# Minimum direct gap and ionisation energy across films that contain titanium

We calculate the minimum direct gap and ionisation energy of 14 films that contain titanium with r2SCAN, using GPAW, and collect the results below.

```
crystal	crystal structure	film	minimum direct gap (eV)	ionisation energy (eV)
TiGeO4(100)	P-42_1m	4.6 Å	3.561	8.520
TiSiO4(010)	Cmmm	12.6 Å	1.504	7.942
HfTiO4(001)	C2/m	12.9 Å	3.700	6.997
HfTiS4(010)	Pc	6.2 Å	1.512	6.902
TiO2(001)	Pnma	13.5 Å	3.131	6.889
MgTi2O5(001)	Cmcm	10.0 Å	3.064	6.348
TiSnS4(110)	Imma	5.0 Å	1.179	6.270
TiCoSb(110)	half-Heusler	12.5 Å	0.397	4.412
TiCoBi(110)	half-Heusler	8.4 Å	0.420	4.310
TiSiC2(11-20)	P3m1	6.5 Å	1.010	4.267
TiRhAs(110)	–	8 Å, As at the surface	0.148	4.141
ZrTiO4(001)	P2_1	15.3 Å	2.865	4.081
TiRuTe(110)	half-Heusler	4.3 Å	0.452	4.071
Ti2Rh2AsP(110)	–	8 Å, P at the surface	0.192	4.038
```

HfTiO4(001) has the largest minimum direct gap in the table, at 3.700 eV, and TiRhAs(110) the smallest, at 0.148 eV. In general, where the ionisation energy is higher, the minimum direct gap is larger too. One exception is TiCoSb(110) compared with ZrTiO4(001). Its ionisation energy is higher (4.412 eV against 4.081 eV), while its minimum direct gap is smaller (0.397 eV against 2.865 eV). Crystals that contain oxygen, 6 in all, average 2.971 eV in minimum direct gap, against 0.664 eV for the remainder.